For each of 12 films that contain zinc, the mean nearest-neighbour distance and surface energy were calculated with PET-OMat-S in UPET 0.3.1 and entered in the table below.

| crystal | crystal structure | film | mean nearest-neighbour distance (Å) | surface energy (J/m²) |
|---|---|---|---|---|
| Mg2ZnAg(110) | Heusler | 9.4 Å | 2.849 | 0.69 |
| Mg4ZnPd(100) | C2/m | 20.1 Å | 2.768 | 0.66 |
| LiZn3(0001) | P6_3/mmc | 8.7 Å | 2.733 | 0.70 |
| ZnAl4Pd(100) | I422 | 12.4 Å | 2.565 | 0.93 |
| ZnSe(110) | zinc blende | 6.1 Å | 2.433 | 0.33 |
| LiZnFe2As2(110) | Pmma | 7.7 Å | 2.411 | 1.05 |
| Zn2CdHgS4(11-20) | P3m1 | 4.0 Å | 2.349 | 0.20 |
| MgZn3CdS5(11-20) | R3m | 5.8 Å | 2.334 | 0.41 |
| ZnHgS2(11-20) | P3m1 | 3.9 Å | 2.330 | 0.15 |
| ZnO(10-10) | wurtzite | 14.2 Å | 1.957 | 0.87 |
| MgZnO2(11-20) | R3m | 9.7 Å | 1.946 | 1.12 |
| ZnSiN2(11-20) | P3m1 | 9.1 Å | 1.775 | 0.95 |

The largest mean nearest-neighbour distance belongs to Mg2ZnAg(110) (2.849 Å) and the smallest to ZnSiN2(11-20) (1.775 Å). Ordering the crystals by mean nearest-neighbour distance does not bring the surface energy into any recognisable order. ZnSe(110) and LiZnFe2As2(110) are close in mean nearest-neighbour distance, at 2.433 Å and 2.411 Å, yet distinctly apart in surface energy, at 0.33 J/m² and 1.05 J/m².